The table below lists the formation energy, density and mean nearest-neighbour distance of 19 crystals that contain magnesium, calculated with PBE in VASP 6.6.1.

<table>
<tr><th>crystal</th><th>structure</th><th>formation energy (eV/atom)</th><th>density (g/cm³)</th><th>mean nearest-neighbour distance (Å)</th></tr>
<tr><td>LaLuMgO4</td><td>I4mm</td><td>-3.07</td><td>7.41</td><td>2.0649</td></tr>
<tr><td>Mg5CdO6</td><td>C2/m</td><td>-2.39</td><td>4.41</td><td>2.1071</td></tr>
<tr><td>Mg2Ge3O8</td><td>P6_3mc</td><td>-1.99</td><td>4.72</td><td>1.9363</td></tr>
<tr><td>Mg2NF</td><td>P-3m1</td><td>-1.56</td><td>2.82</td><td>2.2073</td></tr>
<tr><td>MgCd2O3</td><td>Cm</td><td>-1.55</td><td>5.38</td><td>2.0885</td></tr>
<tr><td>MgPdO2</td><td>Pmna</td><td>-1.51</td><td>5.45</td><td>2.0261</td></tr>
<tr><td>Mg3Cd3Se5S</td><td>P3m1</td><td>-0.94</td><td>4.18</td><td>2.5927</td></tr>
<tr><td>MgZn2Cd2S5</td><td>R3m</td><td>-0.83</td><td>3.89</td><td>2.4339</td></tr>
<tr><td>Mg3ZnTe4</td><td>Pm-3m</td><td>-0.64</td><td>5.17</td><td>2.9650</td></tr>
<tr><td>MgSnPb4Se5S</td><td>Pm</td><td>-0.63</td><td>6.94</td><td>2.9002</td></tr>
<tr><td>MgPt2</td><td>cubic Laves</td><td>-0.55</td><td>13.05</td><td>2.8043</td></tr>
<tr><td>MgPd3</td><td>Cu3Au type</td><td>-0.47</td><td>9.14</td><td>2.8051</td></tr>
<tr><td>MgHgAsBr</td><td>P3m1</td><td>-0.45</td><td>4.95</td><td>2.5945</td></tr>
<tr><td>Mg3GaAu3Sb</td><td>R3m</td><td>-0.31</td><td>8.53</td><td>2.7425</td></tr>
<tr><td>Mg3Bi2</td><td>P-3m1</td><td>-0.22</td><td>5.71</td><td>2.9918</td></tr>
<tr><td>Mg3Cd3P4</td><td>P-42m</td><td>-0.19</td><td>3.85</td><td>2.6311</td></tr>
<tr><td>Mg3Ag</td><td>Immm</td><td>-0.11</td><td>3.68</td><td>2.8632</td></tr>
<tr><td>Mg2ZnGe</td><td>Cmcm</td><td>-0.09</td><td>4.03</td><td>2.6474</td></tr>
<tr><td>Mg14ZnSn</td><td>Amm2</td><td>-0.02</td><td>2.43</td><td>3.1152</td></tr>
</table>

Crystals with a higher formation energy mostly had a larger mean nearest-neighbour distance as well, though not in every case. Comparing Mg3Cd3P4 with Mg3ZnTe4 gave an exception. Mg3Cd3P4 had a higher formation energy, -0.19 eV/atom against -0.64 eV/atom, and still a mean nearest-neighbour distance that was smaller, 2.6311 Å against 2.9650 Å.

Densities calculated with PBE are usually slightly too low, because its volumes are slightly larger than measured.